**Outward shift of the neighbours and density of states near the Fermi level of point defects in crystals that contain cobalt**

For 9 point defects in crystals that contain cobalt, the outward shift of the neighbours and density of states near the Fermi level were calculated with PBEsol using the unnamed plane-wave code, and the results are collected below.

```json
[
  {"crystal": "LaTbCo4", "crystal structure": "F-43m", "defect": "Co-on-Tb antisite, cell of 24 atoms", "mean outward shift of neighbours (Å)": -0.072, "DOS within 0.4 eV of the Fermi level (states/eV per atom)": 1.95},
  {"crystal": "CoRh", "crystal structure": "WC type", "defect": "Rh-on-Co antisite, +2% biaxial strain in the (0001) plane, cell of 36 atoms", "mean outward shift of neighbours (Å)": 0.029, "DOS within 0.4 eV of the Fermi level (states/eV per atom)": 1.27},
  {"crystal": "Ga5Fe3Co8", "crystal structure": "R-3m", "defect": "Ga-on-Fe antisite (site 1 of 2), cell of 48 atoms", "mean outward shift of neighbours (Å)": 0.014, "DOS within 0.4 eV of the Fermi level (states/eV per atom)": 0.53},
  {"crystal": "Al6CoRh2Ru3", "crystal structure": "Cmmm", "defect": "Ru vacancy (site 2 of 2), cell of 35 atoms", "mean outward shift of neighbours (Å)": -0.048, "DOS within 0.4 eV of the Fermi level (states/eV per atom)": 0.49},
  {"crystal": "CoNiPtSi3", "crystal structure": "R3m", "defect": "Pt-on-Ni antisite, cell of 24 atoms", "mean outward shift of neighbours (Å)": 0.111, "DOS within 0.4 eV of the Fermi level (states/eV per atom)": 0.48},
  {"crystal": "TiAl5Co", "crystal structure": "P4/mmm", "defect": "Co-on-Al antisite (11-fold site), cell of 28 atoms", "mean outward shift of neighbours (Å)": -0.084, "DOS within 0.4 eV of the Fermi level (states/eV per atom)": 0.48},
  {"crystal": "Al3CoRhRu", "crystal structure": "Amm2", "defect": "Rh vacancy, cell of 23 atoms", "mean outward shift of neighbours (Å)": -0.028, "DOS within 0.4 eV of the Fermi level (states/eV per atom)": 0.41},
  {"crystal": "CoNi4Si10", "crystal structure": "Immm", "defect": "Ni vacancy (site 1 of 2), cell of 29 atoms", "mean outward shift of neighbours (Å)": -0.107, "DOS within 0.4 eV of the Fermi level (states/eV per atom)": 0.26},
  {"crystal": "Co2PdPtSi4", "crystal structure": "Pm", "defect": "Pt-on-Co antisite (next to 2 Co, 2 Pd and 6 Si), cell of 32 atoms", "mean outward shift of neighbours (Å)": 0.072, "DOS within 0.4 eV of the Fermi level (states/eV per atom)": 0.26}
]
```

The Pt-on-Ni antisite in CoNiPtSi3 has the largest outward shift of the neighbours in the table, at 0.111 Å, and the Ni vacancy in CoNi4Si10 the smallest, at -0.107 Å. Sorting the crystals by density of states near the Fermi level does not bring any clear order into the outward shift of the neighbours.